This table shows the mean nearest-neighbour distance, formation energy and density of 12 crystals that contain tellurium. None of the values is measured: all were calculated in CP2K with PBE.

| crystal | mean nearest-neighbour distance (Å) | formation energy (eV/atom) | density (g/cm³) |
|---|---|---|---|
| Ag2As2Te2SeS3 (Cm) | 2.4814 | 0.0145 | 4.52 |
| Sr4Te3O (Pm-3m) | 3.2520 | -1.6359 | 4.52 |
| GeSnTeSe (Cm) | 2.8147 | -0.2521 | 5.71 |
| Ga2GeTe4 (I-4m2) | 2.8356 | -0.1368 | 6.00 |
| Hf3SnTeSe2S5 (Cm) | 2.5976 | -1.1402 | 6.02 |
| Sn4Te3Se (Pm-3m) | 3.1796 | -0.3012 | 6.05 |
| GeBi2Te2Se2 (Pmm2) | 2.8082 | -0.1417 | 6.39 |
| SnPbTeSe (P1) | 2.9682 | -0.4096 | 6.76 |
| AuSn2SbTe5 (P3m1) | 3.0442 | -0.1284 | 7.09 |
| Nb3Te5Se (Cm) | 2.7337 | -0.4113 | 7.10 |
| IrTe2 (Pnnm) | 2.7129 | -0.1632 | 9.78 |
| Ta3Te4 (C2/m) | 2.7968 | -0.1607 | 10.27 |

For these crystals the formation energy does not follow the mean nearest-neighbour distance in any clear way. Of all the crystals listed, Sr4Te3O has the largest mean nearest-neighbour distance, at 3.2520 Å. The smallest mean nearest-neighbour distance belongs to Ag2As2Te2SeS3, at 2.4814 Å. PBE usually gives volumes slightly larger than measured, and so densities slightly too low.